Each row is one of 7 point defects in crystals that contain oxygen. The columns give the distance to the site's neighbours and gap between filled and empty levels. These are calculated values (HSE06, VASP).

```
crystal  crystal structure                      defect  mean distance to neighbours (Å)  gap between filled and empty levels (eV)
Sr2TiO4             I4/mmm                    12.5% Se                            3.025                                      3.24
AlCuO2            P6_3/mmc  Pd-doped, cell of 32 atoms                            1.989                                      0.95
SrO2                  Cmcm                      25% Ba                            2.651                                      4.36
ZnO            zinc blende                       25% H                            2.003                                      0.00
HfO2              P4_2/nmc  Ce-doped, cell of 24 atoms                            2.238                                      3.98
AlAgO2            P6_3/mmc  In-doped, cell of 32 atoms                            2.100                                      2.70
Zr3GeO8              I-42m   S-doped, cell of 24 atoms                            2.492                                      3.95
```

Compare the distance to the site's neighbours and gap between filled and empty levels columns. Mostly, where the distance to the site's neighbours is larger, the gap between filled and empty levels is larger too. Take Sr2TiO4 with 12.5% Se and Ce-doped HfO2. The distance to the site's neighbours of Sr2TiO4 with 12.5% Se is larger (3.025 Å vs. 2.238 Å), but its gap between filled and empty levels is smaller (3.24 eV vs. 3.98 eV). This goes against the trend. The distance to the site's neighbours spans from 1.989 Å for Pd-doped AlCuO2 to 3.025 Å for Sr2TiO4 with 12.5% Se.